**Point defects in crystals that contain nitrogen: defect formation energy, outward shift of the neighbours and maximum shift of a host atom**

The table below lists the defect formation energy, outward shift of the neighbours and maximum shift of a host atom of 14 point defects in crystals that contain nitrogen, all calculated with PET-OMat-S in UPET.

```
crystal    crystal structure                                               defect  defect formation energy (eV)  mean outward shift of neighbours (Å)  max. shift of a host atom (Å)
Zr3N4                  I-43d                         Zr vacancy, cell of 27 atoms                        11.191                                   0.4                           0.67
GaInN2                   R3m                  In-on-Ga antisite, cell of 28 atoms                         0.858                                   0.2                           0.16
Sc5GaN6                P-6m2           Sc vacancy (site 3 of 3), cell of 35 atoms                         9.426                                   0.2                           0.18
YMo4N5                P4/mmm                         Mo vacancy, cell of 29 atoms                         0.859                                   0.1                           0.29
Ta2NbN3                  P-6           Ta vacancy (6-fold site), cell of 35 atoms                         3.290                                   0.1                           0.11
TaNbVN3                 P3m1                   Nb-on-V antisite, cell of 24 atoms                         0.002                                   0.0                           0.05
Ti2CN                   R-3m           Ti vacancy (next to 6 C), cell of 31 atoms                         7.289                                   0.0                           0.06
Ti2CrN3                P-3m1  N vacancy (next to 3 Cr and 3 Ti), cell of 23 atoms                         1.758                                   0.0                           0.06
ZrHfN2                 P-3m1  N vacancy (next to 3 Hf and 3 Zr), cell of 31 atoms                         3.461                                   0.0                           0.04
Ca4In2N             I4_1/amd                         In vacancy, cell of 27 atoms                         1.734                                   0.0                           0.11
Ti4Al2CN               P-3m1                    C-on-N antisite, cell of 32 atoms                         1.698                                   0.0                           0.01
TiNbCN                P4/mmm                         Nb vacancy, cell of 31 atoms                         3.792                                   0.0                           0.08
Hf2TaNbN4               P3m1                  Ta-on-Nb antisite, cell of 32 atoms                        -0.095                                   0.0                           0.02
AlN                        –                   N vacancy, sheet, cell of 31 atoms                         3.938                                  -0.1                           0.05
```

Of the crystals listed, the Zr vacancy in Zr3N4 has the largest maximum shift of a host atom, at 0.67 Å, whilst the C-on-N antisite in Ti4Al2CN has the smallest, at 0.01 Å. Taken across the table, the crystals with the larger maximum shift of a host atom mostly show the larger outward shift of the neighbours too. It does not hold for the N vacancy in AlN against the C-on-N antisite in Ti4Al2CN: maximum shift of a host atom 0.05 Å against 0.01 Å, but outward shift of the neighbours -0.1 Å against 0.0 Å, so the outward shift of the neighbours of the N vacancy in AlN is smaller. The defects are neutral, and their energies are for atoms exchanged with the pure elements.